Crystals that contain silicon: calculated density, formation energy and volume per atom

For this part of the work we calculated the density, formation energy and volume per atom of 13 crystals that contain silicon, using PBEsol as implemented in VASP, and the results are collected in the table below. Unlike the other columns, the mean atomic mass was not calculated but taken from the formula of each crystal.

```
crystal        structure  density (g/cm³)  formation energy (eV/atom)  volume per atom (Å³)  mean atomic mass (u)
Si5C3              P-4m2             3.02                        0.03                  12.1                  22.1
RbLaSi4             Pmmm             3.59                       −0.24                  25.9                  56.1
Si7GeSn2C2            Cm             4.04                        0.32                  18.2                  44.2
SiGe4               C2/m             4.78                        0.01                  22.2                  63.7
Zr2NbVSi4           Pmm2             5.72                       −0.45                  15.9                  54.8
CoCuSi2As2           R3m             6.02                       −0.04                  15.1                  54.7
ZrNb3Si4            Pmmm             6.29                       −0.45                  15.9                  60.3
CoNi4Pt2RuSi8         Cm             8.16                       −0.63                  12.8                  63.1
TiWSi2                Pm             8.39                       −0.46                  14.3                  72.0
Pd2SiGe           Pmn2_1             8.57                       −0.56                  15.2                  78.4
ZrVW2Si4              Pm             8.92                       −0.37                  14.5                  77.8
CdAuSi              Fmmm            10.16                        0.13                  18.4                 112.5
CoIr3Si4              Pm            11.64                       −0.70                  13.3                  93.5
```

Looking across the table, the mean atomic mass and the density mostly move together, so that a higher mean atomic mass usually comes with a higher density. Against this trend, RbLaSi4 combines a higher mean atomic mass than CoCuSi2As2 (56.1 u versus 54.7 u) with a density that is lower (3.59 g/cm³ versus 6.02 g/cm³).

The lower density of RbLaSi4 compared with CoCuSi2As2 comes despite its heavier atoms. The explanation lies in the volume per atom, which is 25.9 Å³ for RbLaSi4 and 15.1 Å³ for CoCuSi2As2, and because density is mass over volume per atom, the extra room outweighs the extra mass. Another pair that departs from the tendency is SiGe4 and ZrNb3Si4. Although the mean atomic mass of SiGe4 is higher, at 63.7 u compared with 60.3 u, its density is lower, with 4.78 g/cm³ against 6.29 g/cm³ for ZrNb3Si4. That SiGe4 is less dense than ZrNb3Si4 even though its atoms are heavier follows from the volume per atom, 22.2 Å³ for SiGe4 against 15.9 Å³ for ZrNb3Si4. With density given by mass over volume per atom, the larger volume of SiGe4 settles the comparison.